Table of c-axis Drude plasma energy, density, volume per atom and basal-plane phonon-limited resistivity at 300 K for crystals of space group I4/mmm

Calculations with PBEsol, performed in the unnamed code, yield the c-axis Drude plasma energy, density, volume per atom and basal-plane phonon-limited resistivity at 300 K of the 9 crystals of space group I4/mmm listed below.

| crystal | c-axis Drude plasma energy (eV) | density (g/cm³) | volume per atom (Å³) | basal-plane phonon-limited resistivity at 300 K (μΩ cm) |
|---|---|---|---|---|
| TiH2 | 3.3 | 3.97 | 7.0 | 24 |
| TiTaAl2 | 5.1 | 7.35 | 16.0 | 19 |
| NiCu3 | 6.5 | 9.39 | 11.0 | 2 |
| HfAu2 | 2.6 | 17.65 | 18.0 | 48 |
| PdPt3 | 6.4 | 19.30 | 14.9 | 10 |
| LaIr2Si2 | 5.1 | 11.17 | 17.2 | 34 |
| SrAg2Ge2 | 6.5 | 7.15 | 20.8 | 15 |
| Zr2TiN3 | 5.8 | 6.80 | 11.1 | 24 |
| VNi3 | 3.9 | 8.76 | 10.8 | 14 |

Crystals with a higher c-axis Drude plasma energy tend to have a lower basal-plane phonon-limited resistivity at 300 K. An exception is Zr2TiN3 compared with VNi3. Although Zr2TiN3 has the higher c-axis Drude plasma energy, 5.8 eV against 3.9 eV, its basal-plane phonon-limited resistivity at 300 K of 24 μΩ cm is higher than the 14 μΩ cm of VNi3.